The band gap, volume per atom and density given here for 13 crystals that contain oxygen are results of LDA calculations carried out with SIESTA. Calculations with LDA usually underestimate band gaps compared with measurement. It should be kept in mind that volumes calculated with LDA are usually slightly below measured values. The densities are therefore slightly too high. Some of these crystals are hypothetical, and calculations of this kind do not show whether all of them can be made.

| crystal | structure | band gap (eV) | volume per atom (Å³) | density (g/cm³) |
|---|---|---|---|---|
| Li3PO4 | Pmn2_1 | 6.2 | 9.280 | 2.6 |
| Y3ScO6 | R3 | 4.5 | 13.160 | 5.1 |
| K4SiSnO6 | P2_1/m | 2.9 | 14.965 | 3.7 |
| ZrHfTi2O8 | C222 | 2.2 | 12.418 | 5.5 |
| SrCaTi2O6 | Amm2 | 1.9 | 11.333 | 4.7 |
| ZrSiO4 | R-3m | 1.4 | 9.243 | 5.5 |
| ZrGeO3 | cubic perovskite | 1.4 | 13.435 | 5.2 |
| Sr2ZrRuO6 | I4/m | 0.0 | 12.478 | 6.2 |
| ZrHf2NbO8 | C222 | 0.0 | 13.418 | 6.9 |
| CrWO6 | P4cc | 0.0 | 11.817 | 5.8 |
| CaSbO3 | cubic perovskite | 0.0 | 14.088 | 4.9 |
| SnO | zinc blende | 0.0 | 19.486 | 5.7 |
| KCaNbWO6 | F-43m | 0.0 | 12.066 | 6.2 |

The highest density in the table is found for ZrHf2NbO8 (6.9 g/cm³), the lowest for Li3PO4 (2.6 g/cm³). A tendency is seen for the band gap to be smaller in crystals whose density is higher. This does not hold for ZrHfTi2O8 and CaSbO3. The density of ZrHfTi2O8 is higher, 5.5 g/cm³ against 4.9 g/cm³, while its band gap is larger, 2.2 eV against 0.0 eV.